Densities of states near the Fermi level of crystals that contain indium

For 12 crystals that contain indium, the densities of states near the Fermi level were obtained from rSCAN calculations in VASP and are collected in the following table. The crystal structures had been relaxed beforehand with PBE. The mean atomic mass is included for reference and is derived from the chemical formula rather than from the calculations.

```
crystal    structure  mean atomic mass (u)  DOS within 0.2 eV of the Fermi level (states/eV per atom)
InGeB4          Pmmm                  38.4                                                       0.28
In3B5C          Amm2                  45.6                                                       0.20
Co3InN         Pm-3m                  61.1                                                       0.35
AlIn4AsN4       Imm2                  61.7                                                       0.13
In2CO            R3m                  64.4                                                       0.20
Zn3In2Ni3       Pmm2                  75.2                                                       0.50
In2O           Pn-3m                  81.9                                                       0.46
GaIn4As4P       I4mm                  86.0                                                       0.52
InBSb2           R3m                  92.3                                                       0.18
In2CdGe2    I4_1/amd                  97.5                                                       0.41
AgInTe2          R3m                 119.5                                                       0.15
InAu          P4/mmm                 155.9                                                       0.39
```

Among the crystals considered, GaIn4As4P has the highest density of states near the Fermi level, at 0.52 states/eV per atom, while the lowest density of states near the Fermi level, 0.13 states/eV per atom, is obtained for AlIn4AsN4. No consistent trend linking the mean atomic mass to the density of states near the Fermi level can be identified from the values listed. When the crystals are grouped, the 3 that contain boron show a mean density of states near the Fermi level of 0.22 states/eV per atom, while the remainder show 0.35 states/eV per atom.